Below are the ionisation energy and band gap of 6 films that contain oxygen. All values come from PBEsol calculations run in CP2K 2026.2. Structures used here come from an earlier relaxation with LDA.

```
crystal          crystal structure    film  ionisation energy (eV)  band gap (eV)
LiNbO3(11-20)                  R3c   5.1 Å                   6.812           3.56
InGaZnO4(11-20)                R3m   8.2 Å                   6.036           1.41
Cu3AgO2(110)                  Cmce   8.7 Å                   5.605           0.25
MgO(001)                 rock salt  10.4 Å                   5.176           3.91
ZrO2(100)                 P4_2/nmc   5.3 Å                   4.661           2.55
HfO2(010)                   P2_1/c  10.3 Å                   3.525           1.97
```

The largest band gap in the table belongs to MgO(001), at 3.91 eV, and the smallest to Cu3AgO2(110), at 0.25 eV. No clear connection between the band gap and the ionisation energy appears in these data.